The table lists Young's modulus, bulk modulus and maximum zone-centre phonon frequency without LO shift for 15 crystals of space group Imm2. All values were calculated with MACE-MPA-0 in MACE 0.3.16.

| crystal | Young's modulus (GPa) | bulk modulus (GPa) | max. phonon at Γ, no LO shift (cm⁻¹) |
|---|---|---|---|
| Ta2NbN3 | 280.84 | 349.68 | 549.6 |
| ZrTiVN3 | 253.05 | 236.00 | 529.8 |
| SiGe2SnO8 | 305.86 | 211.29 | 832.8 |
| VMoP2 | 330.89 | 197.13 | 337.7 |
| Ni3Pd | 202.92 | 190.47 | 266.6 |
| Ge3Sn3N8 | 247.30 | 188.76 | 724.3 |
| Co3Pd | 222.25 | 186.01 | 245.2 |
| B3P2N | 252.78 | 181.70 | 613.1 |
| Co3PdRuSi10 | 79.17 | 166.62 | 374.4 |
| Si4GeSnC4 | 206.80 | 149.29 | 732.0 |
| Zr3Sn3N8 | 153.45 | 147.24 | 637.1 |
| Al2CoCu2 | 119.03 | 122.91 | 320.7 |
| Si5Ge4C | 90.15 | 70.71 | 517.7 |
| Ga3BiAsP | 66.96 | 56.02 | 322.3 |
| Zn2HgSe2S | 55.38 | 53.64 | 255.9 |

A higher bulk modulus mostly goes with a higher Young's modulus. Compare Ni3Pd and B3P2N. For Ni3Pd, the bulk modulus is 190.47 GPa, for B3P2N it is 181.70 GPa. So the bulk modulus of Ni3Pd is higher. But the Young's modulus of Ni3Pd, 202.92 GPa, is lower than that of B3P2N, 252.78 GPa. A further exception follows. Ta2NbN3 has a higher bulk modulus than VMoP2 (349.68 GPa against 197.13 GPa). Its Young's modulus is lower (280.84 GPa against 330.89 GPa). VMoP2 has the highest Young's modulus in the table, 330.89 GPa. The lowest Young's modulus belongs to Zn2HgSe2S, with 55.38 GPa. The calculations say nothing about whether each crystal can be made. Some of them exist only on paper.